### Computed band gap and surface energy for a set of films that contain aluminium

Listed below are 10 films that contain aluminium together with their band gap and surface energy, as calculated with PBE in SIESTA 5.4.2.

| crystal | crystal structure | film | band gap (eV) | surface energy (J/m²) |
|---|---|---|---|---|
| YAl3N4(100) | C2/m | 14.8 Å | 1.2 | 2.2 |
| ZrAl2(10-10) | P6_3/mmc | 9.2 Å | 0.0 | 1.8 |
| AlNi(110) | CsCl type | 12.1 Å | 0.0 | 1.7 |
| InAlN2(010) | Pmc2_1 | 11.6 Å | 1.0 | 1.5 |
| Al2Pt(110) | antifluorite | 8.4 Å | 0.0 | 1.4 |
| Al6Cu(100) | C2/m | 13.3 Å | 0.0 | 1.1 |
| Al5As2P3(11-20) | R3m | 7.9 Å | 1.3 | 0.8 |
| Al2SbAs(100) | P-4m2 | 19.1 Å | 0.6 | 0.6 |
| AlGa3InAs5(010) | Cm | 6.2 Å | 0.5 | 0.6 |
| AlInSe3(10-10) | R32 | 7.8 Å | 1.0 | 0.1 |

No clear connection between the surface energy and the band gap emerges from these data. For the 3 crystals that contain arsenic, the surface energy averages 0.7 J/m². The other crystals in the table average 1.4 J/m².